## Table of extinction coefficient at 589 nm, reflectance at 589 nm and refractive index at 193 nm for crystals that contain iridium

Calculations with PBEsol in GPAW gave the extinction coefficient at 589 nm, reflectance at 589 nm and refractive index at 193 nm listed here for 6 crystals that contain iridium. The mean atomic mass came from the formula, not from the calculations.

```
crystal,structure,extinction coefficient at 589 nm,reflectance at 589 nm (%),refractive index at 193 nm,mean atomic mass (u)
IrSi,Pnma,1.070,37.2,2.646,110
IrGe,Pnma,2.151,43.3,2.222,132
NiIrGe2,P2_1/c,2.770,50.3,1.694,99
NiIrGe2,Pmc2_1,2.699,49.0,1.670,99
IrPb,NiAs type,3.307,56.9,1.135,200
TiIr,CsCl type,2.161,43.8,1.098,120
```

The reflectance at 589 nm and the extinction coefficient at 589 nm put the crystals in identical order.